Debye temperature, elastic constant C12 and shear modulus of crystals of two elements

Calculations with AM05 in VASP gave the Debye temperature, elastic constant C12 and shear modulus of 11 crystals of two elements shown in the table.

```
crystal   structure  elastic Debye temperature (K)  C12 (GPa)  shear modulus (GPa)
HfOs      CsCl type                            342     146.45                  127
ZrC       rock salt                            710     104.41                  171
MnNi3    Cu3Au type                            522     158.06                  108
CoPt3    Cu3Au type                            330     216.40                  109
RuGe      CsCl type                            400     143.78                   87
TiC       rock salt                            942     123.20                  190
PbS       rock salt                            233      16.07                   33
ScPt3    Cu3Au type                            341     173.50                  111
OsSi      CsCl type                            464     168.13                  152
ScGa3    Cu3Au type                            353      50.06                   47
TaC       rock salt                            588     132.14                  230
```

Crystals with a higher shear modulus tend to have a higher Debye temperature. The tendency does not hold for HfOs compared with MnNi3. Although HfOs has the higher shear modulus (127 GPa, against 108 GPa for MnNi3), its Debye temperature of 342 K is lower than the 522 K of MnNi3. Debye temperature: maximum 942 K for TiC, minimum 233 K for PbS. The 3 crystals that contain carbon have a mean Debye temperature of 747 K. For the others, the mean is 373 K.